## Computed mean nearest-neighbour distance, band gap and surface energy for films with (11-20) faces that contain tellurium

This table gives the mean nearest-neighbour distance, band gap and surface energy of 6 films with (11-20) faces that contain tellurium. All values were calculated with PBE using VASP.

| crystal | crystal structure | film | mean nearest-neighbour distance (Å) | band gap (eV) | surface energy (J/m²) |
|---|---|---|---|---|---|
| PtTe2(11-20) | CdI2 type | 4.1 Å | 2.591 | 0.000 | 0.488 |
| PdPtTe2(11-20) | R3m | 6.0 Å | 2.617 | 0.000 | 0.413 |
| MnCdTe2(11-20) | R3m | 6.9 Å | 2.727 | 0.279 | 0.271 |
| MgPbTeSe(11-20) | R3m | 8.5 Å | 2.710 | 1.593 | 0.242 |
| SrPbTe2(11-20) | R-3m | 9.4 Å | 3.123 | 1.621 | 0.367 |
| Zn3Cd2Te3Se2(11-20) | R3m | 4.4 Å | 2.548 | 2.112 | 0.155 |

Looking at the surface energies and band gaps together, a higher surface energy is mostly accompanied by a smaller band gap. The tendency does not hold for SrPbTe2(11-20) and MnCdTe2(11-20). The surface energy of SrPbTe2(11-20) is higher (0.367 J/m², against 0.271 J/m² for MnCdTe2(11-20)). Its band gap is larger (1.621 eV, against 0.279 eV). The lowest surface energy in this set is that of Zn3Cd2Te3Se2(11-20) (0.155 J/m²), and the highest is that of PtTe2(11-20) (0.488 J/m²).